**Crystals that contain sulfur and their mean nearest-neighbour distance, bulk modulus and transverse speed of sound**

For 10 crystals that contain sulfur, the table gives the mean nearest-neighbour distance, bulk modulus and transverse speed of sound. These values come from calculations with PET-MAD-S 1.6, carried out in UPET. The mean atomic mass comes straight from the formula and is not an outcome of the calculations.

```
crystal       structure  mean nearest-neighbour distance (Å)  mean atomic mass (u)  bulk modulus (GPa)  transverse speed of sound (km/s)
Cd6Hg2Te6SeS        R3m                               2.7166                   122                  40                             1.470
Ag3Te2C3SN3          Cm                               1.6227                    57                  24                             1.195
Na2LiBi3S6         P2/m                               2.7195                    73                  63                             2.496
IrBiS            Pmn2_1                               2.4969                   144                 128                             2.519
CdHgSeS            P3m1                               2.5950                   106                  52                             1.512
Ag2SnSeS2        Cmc2_1                               2.4650                    80                  46                             1.327
TiCu4GeS6            Cm                               2.2580                    47                  79                             2.379
Mg3Hg2S5          I-4m2                               2.4878                    63                  57                             2.010
LaSc2S4Br        P4/mmm                               2.5895                    55                  54                             2.236
Zr2As3S12N           Pm                               2.1061                    45                  21                             1.889
```

If we compare the bulk modulus with the transverse speed of sound, we find that the two rise together for the most part. Ag2SnSeS2 does not fit this tendency: its bulk modulus is higher than that of Zr2As3S12N (46 GPa against 21 GPa), yet its transverse speed of sound is lower (1.327 km/s against 1.889 km/s).